Crystals that contain aluminium and their maximum zone-centre phonon frequency without LO shift, Poisson's ratio and minimum optical phonon frequency

The table lists the maximum zone-centre phonon frequency without LO shift, Poisson's ratio and minimum optical phonon frequency of 15 crystals that contain aluminium. All values were calculated with PBEsol in VASP 6.6.1.

```
crystal                max. phonon at Γ, no LO shift (cm⁻¹)  Poisson's ratio  min. optical phonon at Γ (cm⁻¹)
Li3Al2GaO6 (C2/m)                                       705             0.22                            185.0
Al4CuMo (I4/mmm)                                        414             0.24                             48.9
AlBN2 (Cm)                                             1128             0.24                            238.2
ScAlIn2N4 (R3m)                                         648             0.26                            104.0
GaAlN2 (Pmn2_1)                                         714             0.26                            156.5
AlGa2InP4 (I-42m)                                       445             0.26                             86.5
Al3PN2 (Cmc2_1)                                         675             0.28                            166.0
Al3InSb2As2 (Amm2)                                      338             0.28                             35.3
YAlAs2 (P4/mmm)                                         238             0.29                            -69.0
CsAlO2 (Fd-3m)                                          901             0.29                            -47.3
AlOs2Mo (Heusler)                                       320             0.32                            177.9
MnAl2Ni3 (P4/mmm)                                       343             0.34                            140.8
AlCu2 (I4/mmm)                                          298             0.36                            196.6
ScAlAs2 (P3m1)                                          325             0.41                             45.6
AlCuGe (half-Heusler)                                   276             0.44                            120.7
```

The highest Poisson's ratio in the table belongs to AlCuGe, at 0.44. The lowest belongs to Li3Al2GaO6, at 0.22. As a rule, a higher maximum zone-centre phonon frequency without LO shift goes with a lower Poisson's ratio in this table. The tendency does not hold for CsAlO2 and Al4CuMo. The maximum zone-centre phonon frequency without LO shift of CsAlO2 is 901 cm⁻¹, that of Al4CuMo is 414 cm⁻¹. The Poisson's ratio of CsAlO2 is 0.29, that of Al4CuMo is 0.24, so it is higher for CsAlO2. Compare AlOs2Mo with ScAlAs2. The maximum zone-centre phonon frequency without LO shift is almost equal, 320 cm⁻¹ against 325 cm⁻¹. The Poisson's ratio is not, 0.32 against 0.41.

Check the phonon table for negative frequencies. Each one stands for an imaginary frequency. Their presence means that this form of the structure is not stable.